Gap between filled and empty levels and substitution energy, computed for niobium-doped crystals that contain oxygen

For 6 niobium-doped crystals that contain oxygen, this entry gives gap between filled and empty levels and substitution energy as obtained from PBEsol calculations in SIESTA 5.4.2.

| crystal | crystal structure | defect | gap between filled and empty levels (eV) | substitution energy (eV) |
|---|---|---|---|---|
| Sr3ZrTi2O9 | P-3m1 | Nb-doped, cell of 45 atoms | 0.00 | 1.56 |
| ScTa2AlO8 | Imm2 | Nb-doped, cell of 36 atoms | 2.42 | 0.82 |
| MgTa2O6 | P4_2/mnm | Nb-doped, cell of 36 atoms | 2.64 | 0.82 |
| W3MoO12 | P4 | Nb-doped, cell of 32 atoms | 0.00 | 0.29 |
| HfO2 | I4_1/amd | Nb-doped, −0.5% biaxial strain in the (001) plane, cell of 30 atoms | 0.11 | 3.79 |
| ZrHf3O8 | Pmm2 | Nb-doped, cell of 24 atoms | 0.00 | 3.65 |

The substitution energy ranges from 0.29 eV for Nb-doped W3MoO12 to 3.79 eV for Nb-doped HfO2. In this set, the gap between filled and empty levels does not follow the substitution energy in any recognizable way.